Calculated density of states near the Fermi level, degree of spin polarisation near the Fermi level and net spin moment per atom of crystals that contain manganese

I run r2SCAN+rVV10 calculations in VASP for 8 crystals that contain manganese, and the table shows the resulting density of states near the Fermi level, degree of spin polarisation near the Fermi level and net spin moment per atom. The geometries are those relaxed with PBE, a separate step with another method.

| crystal | structure | DOS within 0.2 eV of the Fermi level (states/eV per atom) | degree of spin polarisation (%) | net moment per atom (μB) |
|---|---|---|---|---|
| MnFePt2 | I-4m2 | 0.485 | 41 | 0.15 |
| Li4MnCuO4 | P2/m | 0.271 | 100 | 0.40 |
| MnCu2SnS4 | I-42m | 0.034 | 18 | 0.62 |
| Mn2CoSnO6 | R3 | 0.413 | 100 | 1.10 |
| Mn2FeSnO6 | R3 | 0.648 | 30 | 1.29 |
| Mn3CdTe4 | P-3m1 | 0.442 | 21 | 1.79 |
| MnPb | P2_13 | 0.516 | 38 | 1.94 |
| MnPd | P4/mmm | 0.281 | 16 | 2.29 |

The density of states near the Fermi level ranges from 0.034 states/eV per atom for MnCu2SnS4 up to 0.648 states/eV per atom for Mn2FeSnO6. Sorting by net spin moment per atom does not bring the density of states near the Fermi level into any clear order in this set.

This kind of calculation leaves open whether each of these crystals can be made, and a few of them exist only on paper.